### Computed maximum atomic spin moment, change in volume per atom and distance to the site's neighbours of lutetium-doped crystals

The table below lists the maximum atomic spin moment, change in volume per atom and distance to the site's neighbours of 8 lutetium-doped crystals. All values were calculated with PBEsol in VASP.

```
crystal	crystal structure	defect	max. spin moment of an atom (μB)	change in volume (%)	mean distance to neighbours (Å)
CaPdF6	R-3	Lu-doped, cell of 32 atoms	0.21	1.08	2.14
GdYPt2Bi2	R3m	Lu-doped, cell of 24 atoms	6.82	-0.46	2.85
Sr2NiTeO6	I4/m	Lu-doped, cell of 30 atoms	1.40	0.01	2.49
ZrO2	P4_2/nmc	Lu-doped, cell of 24 atoms	0.05	0.91	2.23
Zr3GeO8	I-42m	Lu-doped, cell of 24 atoms	0.09	1.61	2.16
BaO2	I4/mmm	Lu-doped, cell of 24 atoms	0.43	-1.58	2.53
ScCo2Sn	Heusler	Lu-doped, cell of 32 atoms	0.62	0.87	2.69
Ba2HfO4	I4/mmm	Lu-doped, cell of 35 atoms	0.18	1.14	2.16
```

- The distance to the site's neighbours mostly falls as the change in volume per atom rises.
- Compare Lu-doped Zr3GeO8 with Lu-doped CaPdF6. The change in volume per atom is 1.61 % for Lu-doped Zr3GeO8 and 1.08 % for Lu-doped CaPdF6. The distance to the site's neighbours, however, is 2.16 Å for Lu-doped Zr3GeO8 and 2.14 Å for Lu-doped CaPdF6, so it is larger for Lu-doped Zr3GeO8.
- Averaged over the 5 crystals that contain oxygen, the distance to the site's neighbours is 2.31 Å. For the remaining crystals the mean is 2.56 Å.